The following 9 point defects in crystals that contain niobium were calculated with PBEsol. The program was the unnamed code. The table shows their maximum atomic spin moment and density of states near the Fermi level.

```
crystal     crystal structure                                              defect  max. spin moment of an atom (μB)  DOS within 0.4 eV of the Fermi level (states/eV per atom)
Nb3ReSe8                    –                    W-doped, sheet, cell of 36 atoms                               0.0                                                      0.405
Li2NbOsO6                 R-3                           V-doped, cell of 40 atoms                               0.5                                                      0.348
Sr2NbRuO6                I4/m           O vacancy (6-fold site), cell of 29 atoms                               0.8                                                      0.317
NbVO4                  P2_1/c  O vacancy (next to 1 Nb and 2 V), cell of 35 atoms                               1.4                                                      0.458
TaNb2Co3               P4/mmm                          Zr-doped, cell of 24 atoms                               1.4                                                      1.111
NbMnC                    Pnc2                           B-doped, cell of 24 atoms                               1.5                                                      0.719
Ti3NbAl2N2               P3m1                          Mn-doped, cell of 32 atoms                               2.2                                                      0.461
Nb3CrS6                P6_322          Nb vacancy (site 1 of 2), cell of 39 atoms                               2.4                                                      0.274
NbFeF6                  Fm-3m                        Fe vacancy, cell of 31 atoms                               3.5                                                      0.427
```

At the top of the range lies the Fe vacancy in NbFeF6, with a maximum atomic spin moment of 3.5 μB. At the bottom lies W-doped Nb3ReSe8, with 0.0 μB. In this table, the density of states near the Fermi level and the maximum atomic spin moment show no clear relation. On average, the maximum atomic spin moment is 0.9 μB for the 3 crystals that contain oxygen, and 1.8 μB for the rest.